Ionisation energy, electron affinity and band gap of films that contain potassium

This memo covers 7 films that contain potassium. For each one the table gives the ionisation energy, electron affinity and band gap, calculated with LAK in VASP 6.6.1. The crystal structures were relaxed beforehand with PBE.

```json
[
  {"crystal": "KNaCl2(110)", "crystal structure": "–", "film": "8 Å, K at the surface", "ionisation energy (eV)": 5.988, "electron affinity (eV)": 0.86, "band gap (eV)": 5.13},
  {"crystal": "KBr(001)", "crystal structure": "rock salt", "film": "10.1 Å", "ionisation energy (eV)": 6.252, "electron affinity (eV)": 1.40, "band gap (eV)": 4.85},
  {"crystal": "KI(001)", "crystal structure": "rock salt", "film": "18.0 Å", "ionisation energy (eV)": 6.013, "electron affinity (eV)": 1.62, "band gap (eV)": 4.39},
  {"crystal": "KClO4(001)", "crystal structure": "–", "film": "7 Å, O at the surface", "ionisation energy (eV)": 7.926, "electron affinity (eV)": 1.75, "band gap (eV)": 6.18},
  {"crystal": "K4ZnP2(11-20)", "crystal structure": "R-3m", "film": "8.5 Å", "ionisation energy (eV)": 2.906, "electron affinity (eV)": 2.39, "band gap (eV)": 0.52},
  {"crystal": "K2TaAgS4(010)", "crystal structure": "Fddd", "film": "6.8 Å", "ionisation energy (eV)": 5.235, "electron affinity (eV)": 2.42, "band gap (eV)": 2.82},
  {"crystal": "KSeClO3(001)", "crystal structure": "–", "film": "7 Å, Se at the surface", "ionisation energy (eV)": 6.033, "electron affinity (eV)": 4.43, "band gap (eV)": 1.60}
]
```

Band gap and electron affinity broadly move in opposite directions. Most crystals with a larger band gap have a smaller electron affinity. One exception is KClO4(001): its band gap is larger than that of KBr(001) (6.18 eV against 4.85 eV), yet its electron affinity is larger (1.75 eV against 1.40 eV).